The table below lists the density of states near the Fermi level and defect formation energy of 18 point defects in crystals that contain carbon, calculated with r2SCAN in VASP.

| crystal | crystal structure | defect | DOS within 0.4 eV of the Fermi level (states/eV per atom) | defect formation energy (eV) |
|---|---|---|---|---|
| Si2GeSnC2 | P3m1 | Ge vacancy, cell of 23 atoms | 0.197 | 0.93 |
| HfTaC2 | P4/mmm | Hf-on-Ta antisite, cell of 32 atoms | 0.203 | -1.03 |
| ZrHf3C2N2 | I4/mmm | Zr vacancy, cell of 31 atoms | 0.169 | 4.46 |
| HfNbW2C3 | R3m | W vacancy (6-fold site), cell of 27 atoms | 0.382 | 2.65 |
| Ti3Mo3P4C2 | P-3m1 | P-on-C antisite, cell of 48 atoms | 0.413 | -0.59 |
| Zr2Ti2CN3 | R3m | Zr-on-Ti antisite (next to 3 C and 3 N), cell of 32 atoms | 0.326 | 0.13 |
| Ti4AlGeC2 | P-6m2 | Ge vacancy, cell of 31 atoms | 0.465 | 2.25 |
| TiTaCN | R3m | Ta vacancy, cell of 27 atoms | 0.259 | 2.47 |
| TiTaNbC3 | I4mm | C vacancy (next to 1 Nb, 1 Ta and 4 Ti), cell of 29 atoms | 0.321 | 0.93 |
| Hf3CN2 | I4/mmm | N-on-C antisite, cell of 30 atoms | 0.228 | -1.38 |
| Hf2InC | P6_3/mmc | Hf vacancy, cell of 31 atoms | 0.399 | 5.28 |
| ZrTi2C3 | P-3m1 | Zr vacancy, cell of 23 atoms | 0.279 | 8.96 |
| Si7C | P-4m2 | C vacancy, cell of 31 atoms | 0.074 | 0.98 |
| TaSi3C4 | Cm | C vacancy (site 3 of 4), cell of 23 atoms | 0.260 | -1.09 |
| Ta3NbC4 | Cmmm | Nb-on-Ta antisite (site 1 of 2), cell of 32 atoms | 0.316 | 0.01 |
| WSi4C5 | R3m | W interstitial, cell of 41 atoms | 0.150 | 4.83 |
| Si3GeSnC3 | P3m1 | Si-on-Sn antisite, cell of 32 atoms | 0.122 | -1.98 |
| Nb3CN2 | Immm | C-on-N antisite, cell of 30 atoms | 0.373 | 0.87 |

The density of states near the Fermi level did not follow the defect formation energy in any clear way here. For the 3 crystals that contain zirconium, the mean defect formation energy came to 4.52 eV, compared with 1.01 eV for the others.

The defects were neutral, and their energies are for atoms exchanged with the pure elements.